Results for shear modulus, density, volume per atom and formation energy of crystals of three elements

The shear modulus, density, volume per atom and formation energy of 19 crystals of three elements have been calculated with MACE-MPA-0, using MACE. The results are collected in the following table.

\begin{tabular}{lrrrr}
\hline
crystal & shear modulus (GPa) & density (g/cm³) & volume per atom (Å³) & formation energy (eV/atom) \\
\hline
Ba2I2O (Ibam) & 10.3 & 4.85 & 37.3 & -2.3435 \\
Sn9Pb3O16 (C222) & 15.0 & 6.29 & 18.4 & -1.3624 \\
ScAl3N4 (Pm-3m) & 150.5 & 4.00 & 9.5 & -1.2703 \\
Hf4CN (I-4m2) & 90.7 & 12.89 & 15.9 & -0.9659 \\
SnSO (P2\_13) & 10.4 & 5.78 & 16.0 & -0.8959 \\
CoPt3Si8 (Cmmm) & 30.7 & 7.74 & 15.5 & -0.4280 \\
Co3RuSi8 (Cmmm) & 35.5 & 5.16 & 13.5 & -0.4192 \\
Mg3Pd3P4 (P-43m) & 23.7 & 4.42 & 19.4 & -0.3949 \\
GeSn2S3 (P-3m1) & 24.1 & 4.80 & 23.4 & -0.3247 \\
BaSrAl8 (Cmmm) & 28.0 & 3.19 & 22.9 & -0.2337 \\
GaAlSb2 (Pmn2\_1) & 25.6 & 4.73 & 29.8 & -0.1680 \\
Ga4InSb5 (I-4) & 23.9 & 5.37 & 31.0 & -0.1504 \\
Ti7CoCu8 (Pmm2) & 49.2 & 6.66 & 14.1 & -0.1157 \\
SnPTe3 (P2\_1/c) & 8.8 & 5.40 & 32.7 & -0.0531 \\
CuPtMo6 (Pm-3) & 81.7 & 11.21 & 15.4 & 0.0072 \\
Co10NiCu (P3m1) & 87.5 & 8.97 & 11.0 & 0.0192 \\
Co3NiRh (Imm2) & 105.1 & 9.54 & 11.8 & 0.0382 \\
Co4NiCu (Cm) & 85.6 & 8.93 & 11.1 & 0.0512 \\
Mn3Cu3Sn2 (P-3m1) & 37.2 & 8.41 & 14.6 & 0.0672 \\
\hline
\end{tabular}

A tendency is seen for the volume per atom to fall as the shear modulus rises: a higher shear modulus mostly goes with a smaller volume per atom. Against the trend, a higher shear modulus is found for Hf4CN than for Co3RuSi8 (90.7 GPa and 35.5 GPa), whereas the volume per atom of Hf4CN is larger: 15.9 Å³, compared with 13.5 Å³.